The table below lists the work function, density of states near the Fermi level and maximum atomic spin moment of 11 films with (110) faces that contain nickel. All values were calculated with PBEsol in SIESTA.

```
crystal        crystal structure                    film  work function (eV)  DOS within 0.2 eV of the Fermi level (states/eV per atom)  max. spin moment of an atom (μB)
NiCu(110)                 P4/nmm                   5.3 Å               4.769                                                       1.32                              0.60
NiPt(110)                      –  8 Å, Pt at the surface               5.059                                                       1.64                              0.77
Co5Ni2(110)                    –  9 Å, Ni at the surface               4.211                                                       1.24                              1.65
CoNi2Cu2(110)             I4/mmm                   3.5 Å               4.640                                                       1.32                              1.84
CoNi(110)                 P4/mmm                   5.1 Å               4.542                                                       1.57                              1.94
CoNiPt(110)                 I4mm                   5.6 Å               5.075                                                       1.43                              2.02
CoNiPd2(110)                Pmm2                   6.4 Å               5.115                                                       1.32                              2.05
Fe3NiB2(110)                Fmm2                   3.6 Å               4.238                                                       0.72                              2.66
Fe2NiPt(110)                Pmmm                   6.4 Å               5.031                                                       0.89                              2.92
FeNi5(110)                  Pmmm                   8.0 Å               5.043                                                       1.23                              2.95
MnNi2Sn(110)             Heusler                   8.4 Å               4.294                                                       0.62                              3.86
```

Of the crystals in the table, MnNi2Sn(110) has the largest maximum atomic spin moment, at 3.86 μB, and NiCu(110) has the smallest, at 0.60 μB. As a general tendency, the maximum atomic spin moment and the density of states near the Fermi level move in opposite directions: crystals whose maximum atomic spin moment is larger usually have a lower density of states near the Fermi level. This does not hold for CoNi(110) and NiCu(110). Although CoNi(110) has the larger maximum atomic spin moment of the two (1.94 μB against 0.60 μB), its density of states near the Fermi level is higher, at 1.57 states/eV per atom against 1.32 states/eV per atom. The 3 crystals that contain iron have a mean maximum atomic spin moment of 2.84 μB, against 1.84 μB for the rest.